## Distance to the site's neighbours and change in volume per atom across point defects in crystals that contain germanium

Below are 10 point defects in crystals that contain germanium with their distance to the site's neighbours and change in volume per atom, all computed at the PBE level using GPAW 26.7.0.

```
crystal   crystal structure                                                               defect  mean distance to neighbours (Å)  change in volume (%)
SiGe5N8                R-3m                                            S-doped, cell of 28 atoms                           2.2731                  5.14
Si5Ge6Sn                 Pm                                           Sb-doped, cell of 24 atoms                           2.6374                  2.78
MnGaGe               P4/nmm                                                             12.5% Ti                           2.7191                  2.57
Si4GeC3               P-43m                                                             12.5% Al                           2.1336                  1.07
Ge3C2                    Cm                                                              12.5% B                           1.8577                  0.87
SiGe                   Imm2  As-doped, −1.2% biaxial strain in the (110) plane, cell of 32 atoms                           2.4510                  0.38
Si3Ge                  P3m1                                           As-doped, cell of 36 atoms                           2.4735                  0.16
HfGe                  P-3m1                                                             5.56% As                           2.5215                 −0.01
Ge                     Ia-3                                           Si-doped, cell of 32 atoms                           2.4623                 −0.57
TiPtGe         half-Heusler                                           Co-doped, cell of 24 atoms                           2.4685                 −1.88
```

Here the change in volume per atom does not follow the distance to the site's neighbours in any obvious way. Averaged over the 5 entries that contain silicon, the change in volume per atom is 1.91 %. For the rest it is 0.20 %. In this set, the change in volume per atom is largest for S-doped SiGe5N8 (5.14 %) and smallest for Co-doped TiPtGe (−1.88 %).